### Films that contain selenium: surface energy, mean nearest-neighbour distance, ionisation energy and band gap

The surface energy, mean nearest-neighbour distance, ionisation energy and band gap given here for 11 films that contain selenium are computed values. They come from LDA calculations carried out with SIESTA.

| crystal | crystal structure | film | surface energy (J/m²) | mean nearest-neighbour distance (Å) | ionisation energy (eV) | band gap (eV) |
|---|---|---|---|---|---|---|
| MgZnSeS(11-20) | P3m1 | 8.1 Å | 0.5 | 2.3597 | 6.262 | 2.8 |
| MgZnSe2(10-10) | P6_3mc | 3.6 Å | 0.5 | 2.4039 | 6.005 | 2.7 |
| Zn2SeS(11-20) | P3m1 | 7.8 Å | 0.6 | 2.3075 | 6.312 | 2.6 |
| Zn2TeSe(11-20) | R3m | 6.2 Å | 0.5 | 2.4592 | 5.627 | 1.7 |
| ZnHg2Te2Se(100) | Imm2 | 4.4 Å | 0.3 | 2.5870 | 5.410 | 1.6 |
| Pb2SeS(100) | P4/nmm | 4.3 Å | 0.4 | 2.7684 | 4.943 | 1.6 |
| CdSe(110) | zinc blende | 8.6 Å | 0.5 | 2.5860 | 5.990 | 1.5 |
| GaCuSe2(110) | I-42d | 7.9 Å | 0.6 | 2.3639 | 5.340 | 1.3 |
| GeSnSe2(110) | Cmc2_1 | 8.3 Å | 0.4 | 2.6276 | 4.707 | 0.8 |
| InCuSe2(110) | I-42d | 6.1 Å | 0.5 | 2.4157 | 5.455 | 0.7 |
| HgSe(110) | zinc blende | 13.0 Å | 0.4 | 2.5896 | 5.410 | 0.4 |

The ionisation energy of Zn2SeS(11-20) is the highest in this set, at 6.312 eV. At the other end, GeSnSe2(110) has an ionisation energy of 4.707 eV. The ionisation energy generally decreases with increasing mean nearest-neighbour distance. This holds for most, though not necessarily all, of the crystals.

The trend does not hold for CdSe(110) and GaCuSe2(110). CdSe(110) has a larger mean nearest-neighbour distance than GaCuSe2(110) (2.5860 Å and 2.3639 Å). Its ionisation energy of 5.990 eV is still higher than the 5.340 eV of GaCuSe2(110). Averaged over the 5 crystals that contain zinc, the ionisation energy is 5.923 eV. Averaged over the rest, it is 5.308 eV.